## Density, Poisson's ratio, elastic constant C44 and minimum optical phonon frequency of crystals of space group P4/mbm

We calculated the density, Poisson's ratio, elastic constant C44 and minimum optical phonon frequency of 11 crystals of space group P4/mbm with PET-MAD-S 1.6, using UPET, and collect the values below.

```
crystal   density (g/cm³)  Poisson's ratio  C44 (GPa)  min. optical phonon at Γ (cm⁻¹)
TiTa2Si2            10.12           0.1988        128                            107.8
Zr2TiSi2             5.37           0.2074        106                            139.2
TiNb2Si2             6.17           0.2160        113                            156.2
KAsTe2               4.48           0.2847          7                           -128.8
Na3SiH7              1.51           0.2861         14                           -227.9
Rb3SiH7              2.79           0.2905          8                             30.0
RbAsTe2              4.69           0.3028          7                           -121.9
KCaI3                3.50           0.3031          7                            -38.2
CsAsTe2              4.84           0.3077          9                           -112.8
La2Pd2Bi             9.09           0.3278         22                             51.2
Th3Al2               9.00           0.3336         43                             47.3
```

As the minimum optical phonon frequency grows, the elastic constant C44 tends to grow with it, though not in every case. Compare KCaI3 and Na3SiH7: the minimum optical phonon frequency is -38.2 cm⁻¹ for KCaI3 and -227.9 cm⁻¹ for Na3SiH7, while the elastic constant C44 is 7 GPa and 14 GPa. Against the tendency, the elastic constant C44 of KCaI3 is lower. Negative entries in the phonon table stand for imaginary frequencies. Where they appear, the structure is not stable in this form.